The following table gives calculated bulk modulus and lattice parameter a for 12 crystals of space group P6_3/mmc. The calculations used r2SCAN+rVV10 and were carried out with VASP.

| crystal | bulk modulus (GPa) | a (Å) |
|---|---|---|
| YN | 140.16 | 4.011 |
| WO2 | 121.15 | 2.812 |
| Si | 98.96 | 3.823 |
| Al | 93.16 | 2.806 |
| BP | 73.21 | 3.199 |
| WS2 | 62.44 | 3.167 |
| MoS2 | 58.77 | 3.174 |
| NaF | 53.45 | 3.836 |
| WSe2 | 51.77 | 3.299 |
| MoSe2 | 49.77 | 3.309 |
| WTe2 | 40.53 | 3.539 |
| MoTe2 | 39.93 | 3.546 |

The values of the lattice parameter a and of the bulk modulus appear unrelated across these crystals. For MoS2 58.77 GPa, MoSe2 49.77 GPa, MoTe2 39.93 GPa, where one element descends its group, every step brings a decrease in the bulk modulus. For the 3 crystals that contain molybdenum, the bulk modulus averages 49.49 GPa. The other crystals average 81.65 GPa. A similar lattice parameter a does not imply a similar bulk modulus: Si (3.823 Å, 98.96 GPa) and NaF (3.836 Å, 53.45 GPa) are an example.